The table lists the calculated surface energy, ionisation energy, mean nearest-neighbour distance and minimum direct gap of 8 films with (10-10) faces that contain tellurium, obtained with r2SCAN in VASP.

| crystal | crystal structure | film | surface energy (J/m²) | ionisation energy (eV) | mean nearest-neighbour distance (Å) | minimum direct gap (eV) |
|---|---|---|---|---|---|---|
| NaLaTe2(10-10) | R-3m | 6.6 Å | 0.582 | 4.53 | 3.0579 | 1.6 |
| Pb6Te5Se(10-10) | P-3m1 | 11.7 Å | 0.372 | 4.77 | 3.0526 | 0.7 |
| HgTe(10-10) | wurtzite | 4.0 Å | 0.125 | 5.22 | 2.7752 | 1.2 |
| ZnTe(10-10) | P6_3mc | 11.1 Å | 0.378 | 5.36 | 2.5830 | 1.8 |
| CdTe(10-10) | wurtzite | 7.9 Å | 0.235 | 5.56 | 2.7695 | 1.8 |
| Cd3TeSe2(10-10) | P6_3mc | 11.4 Å | 0.261 | 5.56 | 2.6545 | 1.3 |
| Mg3Zn2CdTe6(10-10) | P31m | 20.1 Å | 0.300 | 5.77 | 2.6915 | 2.2 |
| MgTe(10-10) | wurtzite | 11.9 Å | 0.351 | 6.07 | 2.7401 | 3.1 |

Crystals with a larger minimum direct gap generally have a higher ionisation energy. The tendency does not hold for NaLaTe2(10-10) and HgTe(10-10): the minimum direct gap of NaLaTe2(10-10) is larger (1.6 eV against 1.2 eV), while its ionisation energy is lower (4.53 eV against 5.22 eV). Averaged over the 3 crystals that contain cadmium, the ionisation energy is 5.63 eV, compared with 5.19 eV for the rest.